The table below gives the effective hole mass, shear modulus, volume per atom and transverse speed of sound of 8 crystals that contain platinum. All values come from PBEsol calculations carried out in VASP.

```
crystal	hole mass (mₑ)	shear modulus (GPa)	volume per atom (Å³)	transverse speed of sound (km/s)
PdPtAs4 (P-1)	0.758	47.89	19.45	2.37
Cs2PtCl6 (Fm-3m)	3.282	6.74	29.44	1.26
Mg2Pt3O8 (R-3m)	1.968	43.06	11.71	2.28
NaPt2S3 (R-3m)	1.232	17.21	20.32	1.57
PtP2 (Pa-3)	0.222	125.24	15.39	3.68
PtSnO4 (P2/m)	1.930	89.81	11.47	3.14
Ti4Pt4SnPb3 (P-43m)	0.652	49.61	20.16	2.05
Y3ScPt4Sb4 (P-43m)	0.133	54.62	22.65	2.38
```

The transverse speed of sound spans a range from 1.26 km/s for Cs2PtCl6 to 3.68 km/s for PtP2. Crystals with a higher shear modulus mostly have a higher transverse speed of sound as well. Compare Ti4Pt4SnPb3 with PdPtAs4. The shear modulus of Ti4Pt4SnPb3 is higher (49.61 GPa against 47.89 GPa), while its transverse speed of sound is lower (2.05 km/s against 2.37 km/s).